For 10 crystals that contain platinum, the table gives the density and volume per atom as calculated with PBEsol in VASP 6.6.1. Unlike the other columns, the mean atomic mass comes directly from the formula rather than from the calculations.

```
crystal  structure  density (g/cm³)  volume per atom (Å³)  mean atomic mass (u)
PtS2           P-1              7.0                  20.4                    86
Fe2Pt    CdI2 type             14.3                  11.9                   102
PtC      CsCl type             16.1                  10.7                   104
FePt     CsCl type             15.3                  13.7                   125
PtSe       WC type             12.3                  18.4                   137
PtSe     rock salt             12.8                  17.7                   137
PtMo       WC type             16.2                  15.0                   146
PtSb     rock salt             12.9                  20.4                   158
PtTe          R-3m             11.9                  22.5                   161
PtIr          R-3m             22.1                  14.5                   194
```

With 22.5 Å³, PtTe tops the table in volume per atom, and PtC comes last with 10.7 Å³. Crystals with a higher density tend to have a smaller volume per atom, although the trend is not strict. Compared with Fe2Pt, PtMo has a higher density (16.2 g/cm³ against 14.3 g/cm³) but a larger volume per atom (15.0 Å³ against 11.9 Å³), contrary to the trend. Fe2Pt has the smaller volume per atom, yet PtMo is denser. This follows from the mean atomic masses, 146 u for PtMo and 102 u for Fe2Pt: dividing mass by volume per atom gives the higher density for PtMo. PtIr and PtC form a further counterexample. Although PtIr has the higher density (22.1 g/cm³ versus 16.1 g/cm³), it has a larger volume per atom, with 14.5 Å³ against 10.7 Å³ for PtC. Density is the mean atomic mass over the volume per atom. For PtIr, the mean atomic mass of 194 u, against 104 u for PtC, outweighs the larger volume per atom, so PtIr is the denser crystal.